## Calculated band gaps for crystals that contain calcium

This table holds calculated values of band gaps for 9 crystals that contain calcium. The calculations used HSE06@PBE and were run in GPAW. Before these calculations, all structures were relaxed with a different method, r2SCAN. Unlike the other columns, the mean atomic mass comes from the formula and not from the calculations.

```
crystal,structure,band gap (eV),mean atomic mass (u)
BaCaHf2O6,P4/mmm,5.45,63.0
BaCaZrHfO6,Pm,5.37,54.3
SrCaSn2O6,Fm-3m,3.32,46.1
BaCaZr2O6,I-42m,5.58,45.6
SrCaNbGaO6,I-4,5.57,38.6
BaCa3Nb2Al2O12,I4mm,2.98,34.5
Ca3ZnO4,Pm-3m,2.56,31.2
Ca3ZnO4,Imm2,3.75,31.2
CaMgF4,P4/mmm,8.55,23.4
```

At the top of the band gap range stands CaMgF4 with 8.55 eV. At the bottom stands Ca3ZnO4 (Pm-3m) with 2.56 eV. Across the table, the band gap and the mean atomic mass vary without a clear connection.